**Results for point defects in crystals that contain nitrogen: maximum shift of a host atom and outward shift of the neighbours**

I ran MACE-MPA-0 calculations in MACE 0.3.16 for 13 point defects in crystals that contain nitrogen, and the table gives the resulting maximum shift of a host atom and outward shift of the neighbours.

| crystal | crystal structure | defect | max. shift of a host atom (Å) | mean outward shift of neighbours (Å) |
|---|---|---|---|---|
| Ti2CN | R-3m | Ti vacancy, cell of 27 atoms | 0.09 | 0.080 |
| ZrTi5N6 | C2/m | Ti vacancy (site 2 of 3), cell of 35 atoms | 0.14 | 0.073 |
| Si3N4 | P31c | N vacancy (site 1 of 4), cell of 27 atoms | 0.09 | -0.069 |
| Al3InN4 | P3m1 | N vacancy (site 2 of 4), cell of 31 atoms | 0.30 | -0.012 |
| Ti2BrN2Cl | – | Ti vacancy (site 2 of 2), sheet, cell of 23 atoms | 0.22 | 0.161 |
| In3AsPN | P3m1 | As-on-P antisite (site 1 of 2), cell of 36 atoms | 0.12 | 0.077 |
| TaVN2 | P-6m2 | V vacancy, cell of 35 atoms | 0.20 | 0.089 |
| ScAlB2N4 | Pm | Al vacancy, cell of 31 atoms | 0.46 | 0.260 |
| AlBN2 | P3m1 | Al vacancy, −1% biaxial strain in the (0001) plane, cell of 35 atoms | 0.16 | 0.018 |
| Ta2NbN3 | P-62c | Ta-on-Nb antisite, cell of 36 atoms | 0.02 | -0.022 |
| Al5GaIn2N8 | P3m1 | Al vacancy (site 4 of 5), cell of 47 atoms | 0.44 | 0.373 |
| YSc2InN4 | R3m | N vacancy (next to 3 Sc and 3 Y), cell of 31 atoms | 0.11 | 0.079 |
| Sc2GaInN4 | P3m1 | Sc vacancy (site 2 of 2), cell of 31 atoms | 0.88 | 0.289 |

The maximum shift of a host atom ranged from 0.02 Å for the Ta-on-Nb antisite in Ta2NbN3 up to 0.88 Å for the Sc vacancy in Sc2GaInN4. Crystals with a larger outward shift of the neighbours mostly had a larger maximum shift of a host atom as well. The Ti vacancy in Ti2CN and the N vacancy in Al3InN4 did not fit this. The outward shift of the neighbours of the Ti vacancy in Ti2CN was larger (0.080 Å against -0.012 Å), but its maximum shift of a host atom was smaller, 0.09 Å against 0.30 Å. I found a further exception in the N vacancy in YSc2InN4 compared with the Al vacancy in AlBN2. The outward shift of the neighbours of the N vacancy in YSc2InN4 was larger (0.079 Å vs. 0.018 Å), but the maximum shift of a host atom of the N vacancy in YSc2InN4 was smaller (0.11 Å vs. 0.16 Å). For the 3 crystals that contain scandium, the maximum shift of a host atom averaged 0.48 Å, compared with 0.18 Å for the remaining ones.